The band gaps in this table belong to 13 crystals of space group R-3 and result from calculations with PBE in GPAW. All calculations use geometries relaxed beforehand with PBEsol. The mean atomic mass is not a result of the calculations. It follows directly from the formula.

```
crystal     band gap (eV)  mean atomic mass (u)
C                   3.394                    12
Li8TiO6             3.359                    13
MgCdC2O6            3.783                    26
Mg6TeSeO12          2.574                    27
Li16Ta2P8O          1.857                    27
AlGaO3              4.128                    29
Ga2O3               2.786                    37
FeCo3S8             0.000                    41
Na2NbBiO6           1.231                    44
AlBiO3              2.993                    57
MgTiBi2O6           2.522                    59
HfAg2MoO6           0.880                    59
NiMo6Se8            0.000                    84
```

As the band gap rises, the mean atomic mass tends to fall. AlBiO3 does not fit this tendency: its band gap is larger than that of Li16Ta2P8O (2.993 eV against 1.857 eV), yet its mean atomic mass is higher, 57 u against 27 u. Split the table into the 10 crystals that contain oxygen and the rest. The mean band gap is 2.611 eV in the first group and 1.131 eV in the second.